For each of 12 films that contain selenium, the mean nearest-neighbour distance, electron affinity and band gap were calculated with r2SCAN, using VASP 6.6.1, and are entered in the table.

\begin{tabular}{lrrrrr}
\hline
crystal & crystal structure & film & mean nearest-neighbour distance (Å) & electron affinity (eV) & band gap (eV) \\
\hline
Na2Se(110) & antifluorite & 14.5 Å & 2.8873 & 2.25 & 2.552 \\
Pb3Se2S(001) & Immm & 12.8 Å & 2.8524 & 3.62 & 1.223 \\
SnPb2Se3(100) & I4/mmm & 4.3 Å & 2.8219 & 3.32 & 1.605 \\
Hg2TeSe(11-20) & R3m & 6.9 Å & 2.6798 & 4.37 & 0.909 \\
CdSe(10-10) & wurtzite & 11.4 Å & 2.6060 & 4.40 & 1.555 \\
Cd3SeS2(010) & Imm2 & 18.8 Å & 2.5375 & 4.49 & 1.540 \\
Mg3HgSe2S2(11-20) & P3m1 & 8.3 Å & 2.4529 & 3.83 & 2.446 \\
ZnCdSeS(010) & Pmc2\_1 & 21.1 Å & 2.4225 & 4.15 & 1.738 \\
TlCuSe2(110) & I-42d & 6.2 Å & 2.4099 & 4.76 & 0.318 \\
ZnCd2SeS2(100) & I-4m2 & 4.1 Å & 2.3844 & 3.53 & 2.370 \\
ZnHgSeS(11-20) & R3m & 4.0 Å & 2.3552 & 3.87 & 2.143 \\
Zn2BeSeS2(010) & Imm2 & 16.7 Å & 2.1951 & 2.87 & 3.183 \\
\hline
\end{tabular}

Zn2BeSeS2(010) has the largest band gap, at 3.183 eV. TlCuSe2(110) has the smallest, at 0.318 eV. Where the band gap is larger, the electron affinity tends to be smaller. Against the trend, Mg3HgSe2S2(11-20) has an electron affinity of 3.83 eV, larger than the 3.32 eV of SnPb2Se3(100), even though its band gap of 2.446 eV is larger than the 1.605 eV of SnPb2Se3(100). The 4 crystals that contain zinc have a mean band gap of 2.358 eV, the others one of 1.518 eV.